The table lists density, effective hole mass and effective electron mass for 9 crystals of space group C2/m. I calculated every value with PBE, running VASP 6.6.1. Calculations of this kind don't show whether all of these crystals can actually be made, and some of them exist only on paper.

```
crystal     density (g/cm³)  hole mass (mₑ)  electron mass (mₑ)
V2MnO6                3.417           2.554                1.92
Hf3SiO8               8.372           2.410                0.68
Si3GeO8               4.667           1.311                0.42
Ba2LaNbSe6            5.208           1.219                0.42
K4AgAuBi2             4.966           1.151                0.19
Ca2SnTeO6             5.087           1.100                0.45
Mg6ZnCdO8             4.597           1.071                0.33
TlAu7O4              11.550           0.428                0.89
YSc2AlN4              4.640           0.400                0.29
```

As far as this table goes, knowing the effective electron mass tells you little about the density. In terms of density, the range runs from 3.417 g/cm³ for V2MnO6 up to 11.550 g/cm³ for TlAu7O4.